# Crystals that contain gallium and their computed maximum zone-centre phonon frequency without LO shift, basal-plane Drude plasma energy and minimum optical phonon frequency

The maximum zone-centre phonon frequency without LO shift, basal-plane Drude plasma energy and minimum optical phonon frequency shown in the table for 10 crystals that contain gallium are not measured but computed, using PBEsol as implemented in GPAW 26.7.0.

```
crystal           max. phonon at Γ, no LO shift (cm⁻¹)  basal-plane Drude plasma energy (eV)  min. optical phonon at Γ (cm⁻¹)
AlGaRu2 (P4/mmm)                                   331                                   7.4                            149.3
Ga2PtRh (P4/mmm)                                   229                                   6.6                             75.0
TiGa (P4/mmm)                                      270                                   5.2                            200.1
AlGaIr2 (P4/mmm)                                   373                                   4.8                             92.1
TiGa3 (I4/mmm)                                     273                                   4.8                            118.8
V2Ga (I4/mmm)                                      268                                   4.5                            214.3
AlGaCo2 (P4/mmm)                                   371                                   4.2                            194.5
LaAlGa (P-6m2)                                     331                                   4.0                             74.5
TaGa3 (I4/mmm)                                     228                                   2.6                             89.0
NbGa3 (I4/mmm)                                     250                                   2.2                             97.0
```

Of all the crystals in the table, AlGaRu2 has the highest basal-plane Drude plasma energy, at 7.4 eV, whereas NbGa3 has the lowest basal-plane Drude plasma energy, at 2.2 eV. For this set of crystals, the minimum optical phonon frequency and the basal-plane Drude plasma energy vary largely independently of one another. Although Ga2PtRh and LaAlGa hardly differ in minimum optical phonon frequency (75.0 cm⁻¹ and 74.5 cm⁻¹), they are clearly apart in basal-plane Drude plasma energy, the values being 6.6 eV for Ga2PtRh and 4.0 eV for LaAlGa.